Below are calculated maximum shift of a host atom, density of states near the Fermi level and defect formation energy for 10 point defects in crystals that contain palladium. Method: PBEsol, program: unnamed code.

```json
[
  {"crystal": "MnPd2", "crystal structure": "Pnma", "defect": "Pd vacancy (site 2 of 2), cell of 23 atoms", "max. shift of a host atom (Å)": 0.08, "DOS within 0.4 eV of the Fermi level (states/eV per atom)": 0.53, "defect formation energy (eV)": 1.54},
  {"crystal": "ScPd7As2", "crystal structure": "I4/mmm", "defect": "Pd vacancy (10-fold site), cell of 29 atoms", "max. shift of a host atom (Å)": 0.09, "DOS within 0.4 eV of the Fermi level (states/eV per atom)": 0.38, "defect formation energy (eV)": 0.77},
  {"crystal": "Pd6Si2Ge", "crystal structure": "P3", "defect": "Si vacancy (site 2 of 2), cell of 26 atoms", "max. shift of a host atom (Å)": 0.22, "DOS within 0.4 eV of the Fermi level (states/eV per atom)": 0.35, "defect formation energy (eV)": 2.95},
  {"crystal": "TiPd5Si", "crystal structure": "P4/mmm", "defect": "Pd-on-Si antisite, cell of 28 atoms", "max. shift of a host atom (Å)": 0.10, "DOS within 0.4 eV of the Fermi level (states/eV per atom)": 0.35, "defect formation energy (eV)": 3.37},
  {"crystal": "NiPdSi4", "crystal structure": "R-3m", "defect": "Pd interstitial, cell of 25 atoms", "max. shift of a host atom (Å)": 2.39, "DOS within 0.4 eV of the Fermi level (states/eV per atom)": 0.35, "defect formation energy (eV)": 1.02},
  {"crystal": "Pd2Si", "crystal structure": "Pnma", "defect": "Pd-on-Si antisite, cell of 24 atoms", "max. shift of a host atom (Å)": 0.48, "DOS within 0.4 eV of the Fermi level (states/eV per atom)": 0.33, "defect formation energy (eV)": 0.52},
  {"crystal": "PdPt3Si2Ge2", "crystal structure": "Pm", "defect": "Ge-on-Pd antisite, cell of 32 atoms", "max. shift of a host atom (Å)": 0.17, "DOS within 0.4 eV of the Fermi level (states/eV per atom)": 0.31, "defect formation energy (eV)": 2.77},
  {"crystal": "PdGe", "crystal structure": "Pnma", "defect": "Pd vacancy, cell of 31 atoms", "max. shift of a host atom (Å)": 0.17, "DOS within 0.4 eV of the Fermi level (states/eV per atom)": 0.29, "defect formation energy (eV)": 0.69},
  {"crystal": "NiPdSi2", "crystal structure": "Pmn2_1", "defect": "Si vacancy (site 1 of 2), cell of 31 atoms", "max. shift of a host atom (Å)": 0.17, "DOS within 0.4 eV of the Fermi level (states/eV per atom)": 0.27, "defect formation energy (eV)": 1.57},
  {"crystal": "PdPt7Si7Ge", "crystal structure": "Pm", "defect": "Si vacancy (site 4 of 7), cell of 31 atoms", "max. shift of a host atom (Å)": 0.11, "DOS within 0.4 eV of the Fermi level (states/eV per atom)": 0.24, "defect formation energy (eV)": 1.19}
]
```

The highest defect formation energy belongs to the Pd-on-Si antisite in TiPd5Si (3.37 eV), the lowest to the Pd-on-Si antisite in Pd2Si (0.52 eV). There is no clear trend linking defect formation energy to maximum shift of a host atom among these crystals. The 7 crystals that contain silicon have a mean defect formation energy of 1.91 eV, the others one of 1.00 eV. Defect energies are given for neutral defects, with atoms exchanged with the pure elements.